Calculated maximum gap near the Fermi level and change in volume per atom of point defects in crystals that contain lanthanum

The maximum gap near the Fermi level and change in volume per atom given below for 7 point defects in crystals that contain lanthanum were obtained from PBEsol calculations performed with Quantum ESPRESSO.

| crystal | crystal structure | defect | max. gap near the Fermi level (eV) | change in volume (%) |
|---|---|---|---|---|
| Cs2NaLaCl6 | Fm-3m | K-doped, cell of 40 atoms | 5.0 | 3.49 |
| KLaO2 | R-3m | 14.3% Zr | 3.7 | −3.82 |
| La2O3 | P-3m1 | 5.56% F, −1% biaxial strain in the (0001) plane | 3.6 | 0.11 |
| La3YO6 | Pm | 16.7% F | 3.1 | 1.99 |
| LaNbSi2O8 | I-4m2 | Ga-doped, cell of 48 atoms | 2.3 | 1.00 |
| LaTeCl | Pnma | 25% Br | 0.8 | −1.59 |
| KLaTi2O6 | Pmm2 | P-doped, cell of 40 atoms | 0.6 | 4.24 |

We find no consistent trend linking the maximum gap near the Fermi level to the change in volume per atom among the entries listed.